## Calculated density, band gap and mean nearest-neighbour distance across crystals that contain oxygen

For 11 crystals that contain oxygen, we calculate the density, band gap and mean nearest-neighbour distance with r2SCAN+D3(BJ), running the calculations in VASP, and collect the results in the table below. One column, the mean atomic mass, stands apart: the formula determines it, not the calculations.

```
crystal   structure  mean atomic mass (u)  density (g/cm³)  band gap (eV)  mean nearest-neighbour distance (Å)
BPO4            I-4                  17.6              2.8           8.36                               1.4726
SiO2       P4_2/mnm                  20.0              4.3           6.62                               1.7589
Hg2MoO4      P2_1/c                  80.2              7.6           2.11                               1.8909
Ca2PbO4        Pbam                  50.2              6.1           1.94                               2.2200
H10C15O2        P-1                   8.2              1.5           1.85                               1.1502
SnO2         rutile                  50.2              6.9           1.81                               2.0553
Ca4P2O       I4/mmm                  34.0              2.6           1.59                               2.5137
Cu2SO4         P2/c                  31.9              4.2           1.07                               1.6145
ZnSiO3          R3m                  28.3              4.6           0.00                               1.8377
AlAuO2       P4/mmm                  64.0              8.6           0.00                               2.0039
Gd2CuO4      I4/mmm                  63.1              8.3           0.00                               2.1252
```

The density ranges from 1.5 g/cm³ for H10C15O2 up to 8.6 g/cm³ for AlAuO2. Crystals with a higher density mostly have a higher mean atomic mass as well.

The trend does not hold for SiO2 and Ca4P2O. The density of SiO2 (4.3 g/cm³) exceeds that of Ca4P2O (2.6 g/cm³), while the mean atomic mass of SiO2 (20.0 u) is lower than the 34.0 u of Ca4P2O. Although its atoms are heavier, Ca4P2O is less dense than SiO2. Density equals mean atomic mass over volume per atom, and each atom of Ca4P2O occupies 21.383 Å³, compared with 7.731 Å³ in SiO2. That extra room explains the difference.